**Table of calculated transverse speed of sound, elastic constant C33 and elastic constant C13: crystals of space group I-4m2**

Using the unnamed code with LDA, we calculated the transverse speed of sound, elastic constant C33 and elastic constant C13 of 13 crystals of space group I-4m2. The table summarizes the values.

```
crystal     transverse speed of sound (km/s)  C33 (GPa)  C13 (GPa)
Si2Pb3C                                 1.87       86.0      47.58
Si2Sn3C                                 2.83      122.0      57.52
YNbSiGeS8                               3.17      220.4      59.57
Si2Ge3C                                 3.84      180.5      68.21
CaCoNiSn2                               1.64      135.6      83.22
CaCoNiSi2                               3.63      200.7      99.76
LaNbGe2O8                               3.40      420.9     127.51
LaNbSi2O8                               3.77      457.4     131.67
LaNbSiGeO8                              3.71      402.4     137.42
YNbSiGeO8                               4.26      450.5     145.05
LuNbSiGeO8                              3.92      463.3     149.42
ScNbSiGeO8                              4.52      475.8     157.18
NbAlSiGeO8                              3.88      468.6     168.59
```

In most cases, a higher elastic constant C33 goes together with a higher transverse speed of sound. Compare LaNbGe2O8 and Si2Ge3C: the elastic constant C33 is higher for LaNbGe2O8 (420.9 GPa as opposed to 180.5 GPa), yet the transverse speed of sound of LaNbGe2O8 is lower, at 3.40 km/s against 3.84 km/s. Of the crystals in the table, 7 contain oxygen. Their mean transverse speed of sound is 3.92 km/s, while the remaining crystals average 2.83 km/s.